## Calculated band gap and ionisation energy: sheets that contain bismuth

Here you find 9 sheets that contain bismuth. For each of them, the band gap and ionisation energy were calculated with r2SCAN in VASP, and the table shows the results. For the structure relaxation, PBE+D3(BJ) was used, which is not the method behind the values shown here.

| crystal | form | band gap (eV) | ionisation energy (eV) |
|---|---|---|---|
| MnBiSbTe4 | 2 layers | 0.560 | 4.5 |
| MnBi2Te4 | 2 layers | 0.771 | 4.7 |
| BiSb3Te6 | 2 layers | 0.574 | 4.8 |
| Bi2Sb4Te6Se3 | 2 layers | 0.625 | 5.0 |
| Bi2Te3 | 3 layers | 0.653 | 5.0 |
| Bi2Te2Se | parallel, Te over Bi | 0.876 | 5.3 |
| BiSb3Te2Se4 | 2 layers | 0.697 | 5.3 |
| Bi2TeSe2 | 2 layers | 0.988 | 5.7 |
| NaBiCl4 | single layer | 3.211 | 7.9 |

On the whole, the band gap rises with the ionisation energy: where the ionisation energy is higher, the band gap is mostly larger too. One exception is Bi2Sb4Te6Se3, whose ionisation energy of 5.0 eV is higher than the 4.7 eV of MnBi2Te4, whilst its band gap, 0.625 eV, is smaller than 0.771 eV. The highest ionisation energy in the table belongs to NaBiCl4 and the lowest ionisation energy to MnBiSbTe4.